Each of the 9 crystals that contain bismuth in the table was calculated with PBE using GPAW, and the columns give their formation energy, density and volume per atom.

```
crystal,structure,formation energy (eV/atom),density (g/cm³),volume per atom (Å³)
Ga4BiAs3,Pmm2,-0.231,5.665,26.112
Ba4BiP,Cmcm,-0.731,5.241,41.675
Pt3Bi2Se2,I2_13,-0.308,11.848,23.247
BiSb3Te4Se2,Pm,-0.184,6.195,33.307
In2CuAu3SnBi2,P3m1,-0.068,10.376,25.263
CaBi3,Cu3Au type,-0.377,8.861,31.250
In7Au4Bi,Amm2,-0.224,9.803,25.416
SrMg2Bi2,P-3m1,-0.603,5.630,32.690
Au3Bi2PS6,P-3m1,0.062,8.287,20.575
```

Of the crystals listed, Ba4BiP has the largest volume per atom, 41.675 Å³, and Au3Bi2PS6 the smallest, 20.575 Å³. On the whole, the volume per atom is smaller where the density is higher. An exception is found in In2CuAu3SnBi2 and Au3Bi2PS6, where the crystal with the higher density, In2CuAu3SnBi2 (10.376 g/cm³ against 8.287 g/cm³), has the larger volume per atom, 25.263 Å³ against 20.575 Å³. The higher density of In2CuAu3SnBi2 compared with Au3Bi2PS6 may seem surprising, given that In2CuAu3SnBi2 has the larger volume per atom. The explanation lies entirely in the mean atomic mass, which is 157.86 u for In2CuAu3SnBi2 and only 102.68 u for Au3Bi2PS6. Density is this mass divided by the volume per atom, and here the difference in mass wins. The mean volume per atom is 23.751 Å³ for the 3 crystals that contain gold and 31.380 Å³ for all other crystals in the table.